Computed lattice parameter b and mean nearest-neighbour distance across crystals of space group Pbam that contain oxygen

Each row below is one of 7 crystals of space group Pbam that contain oxygen, with its lattice parameter b and mean nearest-neighbour distance as calculated by the unnamed code using PBEsol.

| crystal | b (Å) | mean nearest-neighbour distance (Å) |
|---|---|---|
| Nb2O5 | 12.10 | 1.8472 |
| Zn2SnO4 | 9.57 | 1.9509 |
| Ca2Cr2O5 | 10.16 | 1.9904 |
| Ca2Mn2O5 | 10.15 | 1.9985 |
| Mg2SnO4 | 9.82 | 2.0352 |
| Ca2Ir2O5 | 10.30 | 2.0464 |
| Pb3O4 | 9.93 | 2.2384 |

We see no clear connection between lattice parameter b and mean nearest-neighbour distance across these crystals. The mean nearest-neighbour distance spans from 1.8472 Å for Nb2O5 up to 2.2384 Å for Pb3O4.